# Computed values of maximum gap near the Fermi level and maximum shift of a host atom for point defects in crystals that contain tellurium

I used CP2K 2026.2 with PBE to calculate the maximum gap near the Fermi level and maximum shift of a host atom of 16 point defects in crystals that contain tellurium. The table collects the results.

| crystal | crystal structure | defect | max. gap near the Fermi level (eV) | max. shift of a host atom (Å) |
|---|---|---|---|---|
| Pb3TeSeS | P3m1 | S-on-Se antisite, cell of 24 atoms | 0.6 | 0.070 |
| Sb4Te5Se | – | Se-on-Te antisite (site 2 of 3), sheet, cell of 20 atoms | 0.5 | 0.051 |
| Mg3CdTe4 | P-43m | Cd-on-Mg antisite, cell of 32 atoms | 1.5 | 0.039 |
| GaInTeSe | – | Se-on-Te antisite, sheet, cell of 36 atoms | 0.6 | 0.073 |
| ZnCdTe2 | P3m1 | Cd vacancy, cell of 35 atoms | 0.7 | 0.288 |
| CsRbTeSe4 | Cm | Te-on-Se antisite (site 1 of 2), cell of 28 atoms | 0.9 | 0.139 |
| Cd2TeSe | P-4m2 | Se vacancy, cell of 31 atoms | 1.0 | 0.774 |
| Sc2GeTe4 | I-4m2 | Ge-on-Sc antisite (site 2 of 2), cell of 35 atoms | 0.4 | 0.190 |
| SrCaTeS | R3m | S-on-Te antisite, cell of 28 atoms | 1.9 | 0.184 |
| PbTe | rock salt | Pb vacancy, cell of 31 atoms | 0.6 | 0.029 |
| ZnCdHgTe3 | Imm2 | Cd vacancy, cell of 29 atoms | 0.3 | 0.312 |
| Pb4TeSeS2 | P2/m | Pb vacancy (next to 3 S, 1 Se and 2 Te), cell of 31 atoms | 0.4 | 0.177 |
| ZnCd3Te2Se2 | P3m1 | Cd-on-Se antisite (next to 1 Cd and 3 Zn), cell of 32 atoms | 0.2 | 0.313 |
| SbAsTe2S | – | Sb vacancy, sheet, cell of 34 atoms | 1.0 | 0.413 |
| Sn4PbTe5 | I4/mmm | Sn vacancy (site 1 of 2), cell of 29 atoms | 0.4 | 0.193 |
| Pb4TeSe3 | R-3m | Se-on-Te antisite, cell of 32 atoms | 0.4 | 0.090 |

The maximum shift of a host atom ranges from 0.029 Å for the Pb vacancy in PbTe to 0.774 Å for the Se vacancy in Cd2TeSe. There is no clear tendency linking the maximum gap near the Fermi level with the maximum shift of a host atom among these crystals. The 5 crystals that contain cadmium have a mean maximum shift of a host atom of 0.345 Å, the others one of 0.146 Å.